# Calculated band gap, elastic constant C12 and mean nearest-neighbour distance of crystals of three elements

In this example we computed the band gap, elastic constant C12 and mean nearest-neighbour distance of 8 crystals of three elements. Every calculation used PBE and was run in the unnamed plane-wave code.

```
crystal             band gap (eV)  C12 (GPa)  mean nearest-neighbour distance (Å)
Cs2RbCl3 (I4/mmm)            4.79       12.2                               3.4192
Si3Ge3N8 (P-6)               2.97      158.0                               1.7760
LiAgS (I4/mmm)               1.94       42.1                               2.3843
Ge2SnN4 (R3m)                0.72      111.5                               2.0031
BaZrTe3 (P6_3/mmc)           0.00       33.3                               3.1055
HfFeO3 (R-3)                 0.00      144.7                               2.0608
CrCo2Si (Heusler)            0.00      192.2                               2.4397
Al2AsP (R-3m)                0.00       59.3                               2.5680
```

Next we compared the elastic constant C12 with the mean nearest-neighbour distance. Crystals with a higher elastic constant C12 mostly had a smaller mean nearest-neighbour distance, though not in every case. Not all crystals followed this. Compared with Ge2SnN4, CrCo2Si had a higher elastic constant C12, 192.2 GPa against 111.5 GPa, and still a larger mean nearest-neighbour distance, 2.4397 Å against 2.0031 Å. The highest elastic constant C12 in the table belonged to CrCo2Si, with 192.2 GPa, and the lowest to Cs2RbCl3, with 12.2 GPa.